Using r2SCAN+D3(BJ)-ATM in the unnamed code, we computed the maximum gap near the Fermi level and distance to the site's neighbours of 13 point defects in crystals that contain phosphorus. The table summarizes these results.

```
crystal       crystal structure                                         defect  max. gap near the Fermi level (eV)  mean distance to neighbours (Å)
RuP3                        P-1                     Te-doped, cell of 48 atoms                                 1.1                           2.4521
GaAlP2                    P-4m2                     Cd-doped, cell of 32 atoms                                 1.8                           2.5097
Al5Ga3AsP7                  R3m                     Zn-doped, cell of 48 atoms                                 1.5                           2.3622
AlGaIn2P4                    Cm  25% Si, −2% biaxial strain in the (001) plane                                 1.3                           2.3238
Al2InAsP2                  P3m1                     Se-doped, cell of 54 atoms                                 1.7                           2.5977
Al2GaInAsP3                  Cm                     Zn-doped, cell of 48 atoms                                 1.6                           2.3751
Al4GaInAs2P4                 C2                     Ge-doped, cell of 36 atoms                                 1.4                           2.4722
CdSiP2                    I-42d                                         25% Zn                                 1.6                           2.4144
MgSiP2                    I-42d                     In-doped, cell of 40 atoms                                 1.6                           2.5663
BP                     wurtzite                     Cl-doped, cell of 72 atoms                                 0.5                           2.2470
Al2GaAs2P                    Cm                     Se-doped, cell of 36 atoms                                 1.7                           2.5285
Be3P2                      Ia-3                     Al-doped, cell of 40 atoms                                 1.1                           2.3181
In4CdP4S                    R3m                     Al-doped, cell of 40 atoms                                 1.1                           2.4006
```

Among these crystals, the distance to the site's neighbours is largest for Se-doped Al2InAsP2 (2.5977 Å). It is smallest for Cl-doped BP (2.2470 Å). In most cases, the crystals with a larger maximum gap near the Fermi level also have a larger distance to the site's neighbours. Zn-doped Al5Ga3AsP7 and Te-doped RuP3 form an exception. Zn-doped Al5Ga3AsP7 leads in maximum gap near the Fermi level, with 1.5 eV against 1.1 eV. Its distance to the site's neighbours is smaller nonetheless, with 2.3622 Å against 2.4521 Å.